### Computed minimum direct gap and ionisation energy of selected sheets that contain antimony

We calculated the minimum direct gap and ionisation energy of 6 sheets that contain antimony with PBE+D3, using SIESTA 5.4.2. The results are collected in the table. All structures come from a preceding relaxation carried out with PBE+D3(BJ).

```
crystal,form,minimum direct gap (eV),ionisation energy (eV)
BiSb3Te6,2 layers,0.5,4.660
BiSbTe3,2 layers,0.5,4.802
Bi4Sb2Te9,2 layers,0.6,4.859
Bi5SbTe8Se,2 layers,0.6,4.907
MgSbSe3,3 layers,1.1,5.938
BiSbTe2Se,single layer,1.1,5.041
```

There is a tendency for the minimum direct gap to be larger when the ionisation energy is higher. If we separate the 3 crystals that contain selenium from the rest, their mean ionisation energy is 5.295 eV, against 4.774 eV for the rest.